### Computed Young's modulus, elastic constant C13, density and elastic constant C33 of crystals that contain selenium

The following 9 crystals that contain selenium were calculated with revPBE+D3(BJ) in SIESTA 5.4.2. The table gives their Young's modulus, elastic constant C13, density and elastic constant C33.

```
crystal	structure	Young's modulus (GPa)	C13 (GPa)	density (g/cm³)	C33 (GPa)
Ga2SeS	P-3m1	56.28	13	4.5	59.0
In2SeS	P-3m1	46.43	20	5.1	59.1
SrMgTeSe	R3m	72.37	32	4.8	80.8
CaMgTeSe	R3m	84.12	35	4.5	90.8
ZnCd2Te2Se	P3m1	33.17	37	5.8	78.1
CdSe	wurtzite	28.43	41	5.6	78.7
Mg3Se2S	I-4m2	37.70	47	2.9	59.0
Cd3Se2S	I-4m2	33.28	49	5.3	60.7
Zn3Se2S	I-4m2	68.63	55	4.9	84.5
```

At 5.8 g/cm³, the density of ZnCd2Te2Se is the highest in the set. The density of Mg3Se2S, 2.9 g/cm³, is the lowest. Crystals with a higher Young's modulus tend to have a lower density, though not without exception. One exception is SrMgTeSe compared with Mg3Se2S. Its Young's modulus of 72.37 GPa exceeds the 37.70 GPa of Mg3Se2S, while its density of 4.8 g/cm³ is higher than the 2.9 g/cm³ of Mg3Se2S.